Worked example: Fermi velocity and density of crystals that contain tellurium

Consider the 7 crystals that contain tellurium in the table below, whose Fermi velocity and density have been obtained from PBEsol calculations run in VASP.

```
crystal           mean Fermi velocity (×10⁵ m/s)  density (g/cm³)
CaCuTeO (Pmmm)                             3.961            4.632
MgCdTe2 (R-3m)                             4.143            6.132
NaBiTe2 (P4/mmm)                           3.499            6.547
SnTe (CsCl type)                           8.121            7.401
CdHgTeSe (Amm2)                            7.205            8.147
PtTe (wurtzite)                            5.670           10.373
PtTe (rock salt)                          11.326           12.855
```

The density ranges from 4.632 g/cm³ for CaCuTeO up to 12.855 g/cm³ for PtTe (rock salt). The density and the Fermi velocity tend to rise together: where the density is higher, the Fermi velocity is usually higher too. A case that runs against it is PtTe (wurtzite), whose density of 10.373 g/cm³ exceeds the 7.401 g/cm³ of SnTe, while its Fermi velocity of 5.670 ×10⁵ m/s is lower than the value for SnTe, 8.121 ×10⁵ m/s.